## A look at sheets that contain hydrogen through their energy above the bulk and layer spacing

What follows is a table of 7 sheets that contain hydrogen. For each, the energy above the bulk and layer spacing come from calculations with PET-OMat-S+D3(BJ), carried out in UPET 0.3.1.

| crystal | form | energy above the bulk (J/m²) | layer spacing (Å) |
|---|---|---|---|
| ScHO2 | 2 layers | 1.02 | 6.4493 |
| NaBH4O4 | 2 layers | 0.66 | 5.2038 |
| CaH2O2 | 2 layers | 0.60 | 4.7353 |
| Na2SnH6O6 | 2 layers | 0.59 | 4.5709 |
| ZrP2H2O6 | 2 layers | 0.39 | 5.3880 |
| H6CNF | 3 layers | 0.35 | 4.5125 |
| Ga3P3H2 | 2 layers | 0.35 | 10.6919 |

There is no evident pattern connecting the energy above the bulk with the layer spacing among these crystals. The largest layer spacing belongs to Ga3P3H2 (10.6919 Å), while H6CNF has the smallest (4.5125 Å).